We calculated the work function and surface energy of 15 films with (010) faces using PBEsol as implemented in the unnamed plane-wave code. The table below collects the values.

| crystal | crystal structure | film | work function (eV) | surface energy (J/m²) |
|---|---|---|---|---|
| AgSbSe(010) | Pnma | 8.6 Å | 4.85 | 0.35 |
| Ta2NbTe6(010) | C2/m | 3.6 Å | 4.81 | 0.63 |
| Cu3AuSn4(010) | C2/m | 4.2 Å | 4.49 | 0.88 |
| NiAsP(010) | Pca2_1 | 11.1 Å | 4.71 | 0.98 |
| BaSrRh4Ge4(010) | C2/m | 4.2 Å | 3.81 | 1.38 |
| Al5NiCu2Ag2(010) | Cm | 6.1 Å | 4.66 | 1.43 |
| PdPtSiGe(010) | Pmc2_1 | 12.2 Å | 4.37 | 1.75 |
| HfTiSiGe(010) | Pm | 5.5 Å | 4.01 | 1.85 |
| WP2(010) | C2/m | 9.4 Å | 4.89 | 2.06 |
| Hf2Ta3C5(010) | Immm | 4.5 Å | 3.26 | 2.07 |
| TaWSi4(010) | Cmmm | 11.9 Å | 4.32 | 2.48 |
| HfTi3N4(010) | C2/m | 4.6 Å | 3.32 | 3.12 |
| TaW3Mo(010) | Fmm2 | 4.5 Å | 4.69 | 3.23 |
| FeNiB2(010) | Amm2 | 5.7 Å | 4.82 | 3.30 |
| W3Mo(010) | Cmmm | 6.7 Å | 4.88 | 3.55 |

There was no obvious pattern connecting the surface energy to the work function in this set. WP2(010) and Hf2Ta3C5(010) had nearly the same surface energy, 2.06 J/m² and 2.07 J/m², but clearly different work functions: 4.89 eV and 3.26 eV. Among these crystals, W3Mo(010) had the highest surface energy, at 3.55 J/m², and AgSbSe(010) the lowest, at 0.35 J/m².